Calculated change in volume per atom and maximum gap near the Fermi level of point defects in crystals that contain boron

Below are 7 point defects in crystals that contain boron with their change in volume per atom and maximum gap near the Fermi level, all calculated with PBEsol using VASP.

| crystal | crystal structure | defect | change in volume (%) | max. gap near the Fermi level (eV) |
|---|---|---|---|---|
| Al2B3P5 | Cm | Ge-doped, cell of 30 atoms | 3.345 | 0.5 |
| BP | Imm2 | Ge-doped, −1.2% biaxial strain in the (110) plane, cell of 32 atoms | 0.471 | 0.7 |
| BAs | zinc blende | Se-doped, cell of 32 atoms | 0.136 | 1.1 |
| KNa2BN2 | I4/mmm | Zn-doped, cell of 30 atoms | 0.329 | 1.6 |
| BN | Cmc2_1 | Si-doped, +1.6% biaxial strain in the (11-20) plane, cell of 32 atoms | 1.810 | 2.7 |
| Al3B5N8 | Cm | Ge-doped, cell of 32 atoms | 0.530 | 1.7 |
| Al5BN6 | R3 | Fe-doped, cell of 48 atoms | 0.307 | 1.9 |

In this table, maximum gap near the Fermi level and change in volume per atom show no clear relation. Si-doped BN has the largest maximum gap near the Fermi level in the table, 2.7 eV. Ge-doped Al2B3P5 has the smallest maximum gap near the Fermi level, 0.5 eV. The mean maximum gap near the Fermi level is 2.0 eV among the 4 crystals that contain nitrogen and 0.8 eV among the rest.